The table lists the calculated band gap, mean nearest-neighbour distance and work function of 10 films that contain magnesium, obtained with PBEsol in VASP.

| crystal | crystal structure | film | band gap (eV) | mean nearest-neighbour distance (Å) | work function (eV) |
|---|---|---|---|---|---|
| MgZn3O4(010) | Amm2 | 3.9 Å | 0.00 | 1.90 | 5.6 |
| MgAl2AgAu2(10-10) | P-3m1 | 11.6 Å | 0.00 | 2.63 | 4.7 |
| Li2Mg15Cd3(111) | – | 13 Å, Li at the surface | 0.00 | 3.10 | 3.8 |
| MgRh(110) | CsCl type | 8.7 Å | 0.00 | 2.64 | 4.3 |
| MgZnCdO3(100) | P2_1/m | 11.0 Å | 0.00 | 2.09 | 5.0 |
| MgAl2Cu(001) | Cmcm | 10.7 Å | 0.00 | 2.52 | 4.2 |
| Mg3Pd(111) | Cu3Au type | 7.2 Å | 0.00 | 2.82 | 4.0 |
| MgNi(110) | CsCl type | 6.4 Å | 0.00 | 2.54 | 4.2 |
| MgCu2O3(100) | Pmmn | 6.0 Å | 0.00 | 1.88 | 4.5 |
| CaMgAg6(100) | – | 8 Å, Ca at the surface | 0.00 | 2.84 | 3.5 |

Among these crystals, Li2Mg15Cd3(111) has the largest mean nearest-neighbour distance, at 3.10 Å, and MgCu2O3(100) the smallest mean nearest-neighbour distance, at 1.88 Å. In general, the mean nearest-neighbour distance is smaller for crystals whose work function is larger. One exception is MgAl2AgAu2(10-10), whose work function (4.7 eV) is larger than that of MgAl2Cu(001) (4.2 eV) while its mean nearest-neighbour distance (2.63 Å) is larger than that of MgAl2Cu(001) (2.52 Å).